Calculated values: maximum atomic spin moment and volume per atom of crystals that contain iron

Below, 7 crystals that contain iron with their maximum atomic spin moment and volume per atom, each value calculated at the LDA level in SIESTA.

```json
[
  {"crystal": "FeNiPt2", "structure": "Cmmm", "max. spin moment of an atom (μB)": 2.886, "volume per atom (Å³)": 12.730},
  {"crystal": "FeNi2Pd", "structure": "R3m", "max. spin moment of an atom (μB)": 2.596, "volume per atom (Å³)": 11.449},
  {"crystal": "FeCoPt", "structure": "C2/m", "max. spin moment of an atom (μB)": 2.651, "volume per atom (Å³)": 12.120},
  {"crystal": "FeCo2Ni", "structure": "P4/mmm", "max. spin moment of an atom (μB)": 2.378, "volume per atom (Å³)": 10.152},
  {"crystal": "FeCo", "structure": "CsCl type", "max. spin moment of an atom (μB)": 2.648, "volume per atom (Å³)": 10.628},
  {"crystal": "Li4Fe3NiO8", "structure": "R-3m", "max. spin moment of an atom (μB)": 1.028, "volume per atom (Å³)": 7.763},
  {"crystal": "Fe4Co", "structure": "I4/mmm", "max. spin moment of an atom (μB)": 2.438, "volume per atom (Å³)": 10.574}
]
```

Crystals with a larger maximum atomic spin moment tend to have a larger volume per atom as well, though not without exceptions. Compare FeCo with FeNi2Pd: maximum atomic spin moment 2.648 μB against 2.596 μB, so FeCo has the larger maximum atomic spin moment. Its volume per atom, 10.628 Å³, is still smaller than the 11.449 Å³ of FeNi2Pd. Of all entries, FeNiPt2 has the largest volume per atom, at 12.730 Å³. Li4Fe3NiO8 has the smallest, at 7.763 Å³.